### Change in volume per atom and distance to the site's neighbours of point defects in crystals that contain arsenic

In this table, 14 point defects in crystals that contain arsenic appear with their change in volume per atom and distance to the site's neighbours. None of the numbers were measured. All were calculated with r2SCAN in VASP 6.6.1.

```
crystal      crystal structure                      defect  change in volume (%)  mean distance to neighbours (Å)
Al2GaAs3                  Imm2  Be-doped, cell of 30 atoms                 -1.75                             2.29
NiAsSe                   P2_13  Ge-doped, cell of 24 atoms                 -0.30                             2.44
In5As4P                     Cm                      20% Zn                 -5.13                             2.44
Al3InSb2AsP               Pmm2  Si-doped, cell of 32 atoms                 -0.02                             2.48
Al2Ga3As2P3                 Cm                      25% Mg                  1.43                             2.53
Al3Sb2As                  P3m1  Se-doped, cell of 36 atoms                 -0.68                             2.58
Al3GaAs2P2                  Pm  Sn-doped, cell of 32 atoms                  1.58                             2.59
Al4SbAs3                  Pmm2  Bi-doped, cell of 32 atoms                  0.47                             2.67
Al2AsP                   P-4m2                      25% Te                  2.68                             2.70
AlGa2Sb2As                P3m1  Sn-doped, cell of 24 atoms                  2.43                             2.76
AlInAs2                    R3m                      25% Sn                  5.05                             2.78
In4Sb2AsP                  I-4  Se-doped, cell of 32 atoms                  0.10                             2.81
AlInSbAs                    Pm  Pb-doped, cell of 32 atoms                  2.63                             2.88
Na5Cd2As3               I4/mmm                      20% Ba                 13.25                             3.41
```

Across the table, a larger change in volume per atom is mostly found in crystals whose distance to the site's neighbours is larger. Not every pair follows this. Se-doped In4Sb2AsP has a larger distance to the site's neighbours than Sn-doped Al3GaAs2P2, 2.81 Å against 2.59 Å, yet its change in volume per atom is smaller: 0.10 % against 1.58 %.